Work function, mean nearest-neighbour distance and maximum atomic spin moment for a set of films that contain nickel

For 9 films that contain nickel, we calculated the work function, mean nearest-neighbour distance and maximum atomic spin moment with PBEsol, using VASP. The results are collected in the table.

\begin{tabular}{lrrrrr}
\hline
crystal & crystal structure & film & work function (eV) & mean nearest-neighbour distance (Å) & max. spin moment of an atom (μB) \\
\hline
TaNi2Si3(111) & – & 12 Å, Ta at the surface & 4.0 & 2.3305 & 0.497 \\
Ni2Pt(10-11) & P-3m1 & 10.7 Å & 5.2 & 2.4280 & 0.788 \\
NiPt(10-10) & R-3m & 5.4 Å & 5.2 & 2.4978 & 0.885 \\
NiPd(10-10) & R-3m & 5.4 Å & 4.9 & 2.4776 & 0.897 \\
FeNi4(100) & – & 7 Å, Ni at the surface & 4.9 & 2.3984 & 2.744 \\
FeNi(10-11) & R-3m & 4.3 Å & 4.7 & 2.3846 & 2.774 \\
ZnFeNi2(110) & Pmmm & 6.1 Å & 4.9 & 2.4244 & 2.835 \\
Fe2NiPt(110) & Pmmm & 6.4 Å & 5.1 & 2.4798 & 2.857 \\
FeNi2Pd(100) & I4/mmm & 7.3 Å & 4.8 & 2.4762 & 3.073 \\
\hline
\end{tabular}

Crystals with a larger mean nearest-neighbour distance tend to have a larger work function as well. Not every pair fits. Take NiPd(10-10) (mean nearest-neighbour distance 2.4776 Å, work function 4.9 eV) and Ni2Pt(10-11) (mean nearest-neighbour distance 2.4280 Å, work function 5.2 eV): NiPd(10-10) has the larger mean nearest-neighbour distance, yet its work function is smaller. If you split the table into the 3 crystals that contain platinum and the rest, the mean work function is 5.2 eV for the first group and 4.7 eV for the second.